## Computed surface energy and band gap for a set of films that contain phosphorus

Calculated values of surface energy and band gap are given for 18 films that contain phosphorus. All calculations were carried out in the unnamed code at the r2SCAN level.

| crystal | crystal structure | film | surface energy (J/m²) | band gap (eV) |
|---|---|---|---|---|
| Nb2AsP(010) | Imm2 | 6.9 Å | 2.5 | 0.00 |
| Ta2AsP(11-20) | P-6m2 | 5.0 Å | 2.1 | 0.00 |
| Nb2As3P(010) | Cm | 8.3 Å | 1.7 | 0.00 |
| Pd3P(010) | Pnma | 3.7 Å | 1.4 | 0.00 |
| NbPS(001) | Immm | 12.0 Å | 1.3 | 0.00 |
| CuPSe(001) | Pnma | 10.7 Å | 1.1 | 0.00 |
| AlGa3PN3(010) | Cm | 8.3 Å | 0.9 | 1.63 |
| CuP2(110) | P2_1/c | 7.1 Å | 0.8 | 0.00 |
| ZnAlPS(11-20) | R3m | 13.4 Å | 0.8 | 2.18 |
| AlGa4P5(11-20) | R3m | 3.9 Å | 0.7 | 2.26 |
| In5AsP4(11-20) | R3m | 6.4 Å | 0.7 | 0.89 |
| In3AsP2(010) | Imm2 | 12.6 Å | 0.7 | 1.15 |
| NaSnP(11-20) | P6_3mc | 9.8 Å | 0.7 | 0.34 |
| MgGeP2(010) | Pna2_1 | 4.1 Å | 0.6 | 1.80 |
| Ga2InAs2P(11-20) | P3m1 | 10.3 Å | 0.6 | 1.18 |
| AlGaPN(11-20) | R3m | 6.9 Å | 0.5 | 0.99 |
| AlGaSbP(11-20) | R3m | 4.2 Å | 0.5 | 1.99 |
| In5Sb2AsP2(010) | Cm | 4.4 Å | 0.4 | 1.76 |

The surface energies range from 0.4 J/m² for In5Sb2AsP2(010) to 2.5 J/m² for Nb2AsP(010). The surface energies roughly run against the band gaps, with the lower surface energies found mostly among the crystals of larger band gap. This does not hold for ZnAlPS(11-20) compared with AlGaPN(11-20). With a larger band gap, 2.18 eV versus 0.99 eV, ZnAlPS(11-20) nonetheless has a higher surface energy, 0.8 J/m² versus 0.5 J/m².